For 12 crystals of the Cu3Au type, the table gives the density, lattice parameter a and formation energy as calculated in MACE at the MACE-MPA-0 level. Unlike the other columns, the mean atomic mass is fixed by the formula alone.

```json
[
  {"crystal": "LaSn3", "mean atomic mass (u)": 123.8, "density (g/cm³)": 7.432, "a (Å)": 4.80, "formation energy (eV/atom)": -0.5861},
  {"crystal": "MgTi3", "mean atomic mass (u)": 42.0, "density (g/cm³)": 3.898, "a (Å)": 4.15, "formation energy (eV/atom)": 0.1602},
  {"crystal": "Ti3Hg", "mean atomic mass (u)": 86.0, "density (g/cm³)": 8.187, "a (Å)": 4.12, "formation energy (eV/atom)": -0.0367},
  {"crystal": "Ag3Pd", "mean atomic mass (u)": 107.5, "density (g/cm³)": 10.354, "a (Å)": 4.10, "formation energy (eV/atom)": -0.0600},
  {"crystal": "HfRh3", "mean atomic mass (u)": 121.8, "density (g/cm³)": 13.078, "a (Å)": 3.95, "formation energy (eV/atom)": -0.7623},
  {"crystal": "TaZn3", "mean atomic mass (u)": 94.3, "density (g/cm³)": 10.285, "a (Å)": 3.93, "formation energy (eV/atom)": -0.0636},
  {"crystal": "TaIr3", "mean atomic mass (u)": 189.4, "density (g/cm³)": 20.808, "a (Å)": 3.92, "formation energy (eV/atom)": -0.6800},
  {"crystal": "TaRu3", "mean atomic mass (u)": 121.0, "density (g/cm³)": 13.365, "a (Å)": 3.92, "formation energy (eV/atom)": -0.1891},
  {"crystal": "NiW3", "mean atomic mass (u)": 152.6, "density (g/cm³)": 17.337, "a (Å)": 3.88, "formation energy (eV/atom)": 0.1439},
  {"crystal": "Al3Ir", "mean atomic mass (u)": 68.3, "density (g/cm³)": 7.899, "a (Å)": 3.86, "formation energy (eV/atom)": -0.4642},
  {"crystal": "Ni3Au", "mean atomic mass (u)": 93.3, "density (g/cm³)": 12.219, "a (Å)": 3.70, "formation energy (eV/atom)": 0.1008},
  {"crystal": "Co3Rh", "mean atomic mass (u)": 69.9, "density (g/cm³)": 9.690, "a (Å)": 3.63, "formation energy (eV/atom)": 0.0521}
]
```

Compared pair by pair, the crystal whose mean atomic mass is higher usually has the higher density too. LaSn3 and Ni3Au run counter to this tendency. The mean atomic mass of LaSn3 (123.8 u) exceeds that of Ni3Au (93.3 u), whereas the density of LaSn3 (7.432 g/cm³) is lower than that of Ni3Au (12.219 g/cm³). The lower density of LaSn3 compared with Ni3Au comes from its larger volume per atom, 27.65 Å³ against 12.67 Å³. This outweighs the heavier atoms of LaSn3. The density ranges from 3.898 g/cm³ for MgTi3 to 20.808 g/cm³ for TaIr3.